### Calculated formation energy, maximum zone-centre phonon frequency without LO shift and minimum optical phonon frequency of crystals that contain germanium

This section reports formation energy, maximum zone-centre phonon frequency without LO shift and minimum optical phonon frequency of 6 crystals that contain germanium, computed with PBE in VASP.

| crystal | formation energy (eV/atom) | max. phonon at Γ, no LO shift (cm⁻¹) | min. optical phonon at Γ (cm⁻¹) |
|---|---|---|---|
| GeSnTe2 (R3m) | -0.1818 | 150.45 | 56.1 |
| AuGe2SbTe5 (P3m1) | -0.0406 | 158.69 | -39.3 |
| ScHgGe (half-Heusler) | -0.1094 | 180.47 | 122.5 |
| Ge2SeS (Pmmn) | -0.2104 | 247.47 | -112.0 |
| TiPtSiGe (Pmc2_1) | -0.4914 | 373.48 | 81.0 |
| Ge2SnO6 (C222) | -1.4585 | 968.76 | -110.5 |

AuGe2SbTe5 has the highest formation energy in this set (-0.0406 eV/atom). The lowest value is that of Ge2SnO6 (-1.4585 eV/atom). Crystals with a higher maximum zone-centre phonon frequency without LO shift tend to have a lower formation energy, though not in every case. A counterexample is AuGe2SbTe5 against GeSnTe2: its maximum zone-centre phonon frequency without LO shift is higher (158.69 cm⁻¹ against 150.45 cm⁻¹), but its formation energy of -0.0406 eV/atom is higher than the -0.1818 eV/atom of GeSnTe2.

A negative value in this table stands for an imaginary phonon frequency and means that the structure is unstable in this form.